The outward shift of the neighbours and defect formation energy shown below were not measured but calculated, with MACE-MPA-0 in MACE 0.3.16, for 11 point defects in crystals that contain indium.

\begin{tabular}{lrrrr}
\hline
crystal & crystal structure & defect & mean outward shift of neighbours (Å) & defect formation energy (eV) \\
\hline
AlInO3 & P6\_3/mmc & Al vacancy, cell of 29 atoms & 0.254 & 11.2 \\
Al3InO6 & Cm & Al vacancy (site 1 of 3), cell of 29 atoms & 0.246 & 10.9 \\
Ga3In2Sb2P3 & R3m & Sb-on-Ga antisite (next to 4 P), cell of 30 atoms & 0.216 & 1.2 \\
InN & wurtzite & In vacancy, cell of 35 atoms & 0.154 & 4.5 \\
Al2GaInO6 & R3 & In vacancy, cell of 39 atoms & 0.084 & 7.2 \\
Al3InN4 & P3m1 & In vacancy, cell of 31 atoms & 0.042 & 4.5 \\
ScInN2 & P-6m2 & In-on-Sc antisite, cell of 32 atoms & 0.039 & 4.0 \\
YInPt & P-62m & Pt vacancy (next to 3 In and 6 Y), cell of 26 atoms & 0.015 & 2.6 \\
InTe & rock salt & In-on-Te antisite, cell of 32 atoms & -0.053 & 0.0 \\
Ga3In2Sb2As3 & R3m & Ga-on-Sb antisite (next to 3 Ga and 1 In), cell of 30 atoms & -0.154 & 0.8 \\
InCuSe2 & I-42d & Cu-on-In antisite, cell of 32 atoms & -0.188 & 1.0 \\
\hline
\end{tabular}

There is a clear trend between the defect formation energy and the outward shift of the neighbours. On the whole, the crystals with a higher defect formation energy also show a larger outward shift of the neighbours. The comparison of the In vacancy in Al3InN4 with the Sb-on-Ga antisite in Ga3In2Sb2P3 goes against the trend. Although the In vacancy in Al3InN4 has the higher defect formation energy of the two, 4.5 eV rather than 1.2 eV, its outward shift of the neighbours is smaller: 0.042 Å against 0.216 Å.

We treat every defect as neutral, and the energies assume that atoms are exchanged with the pure elements.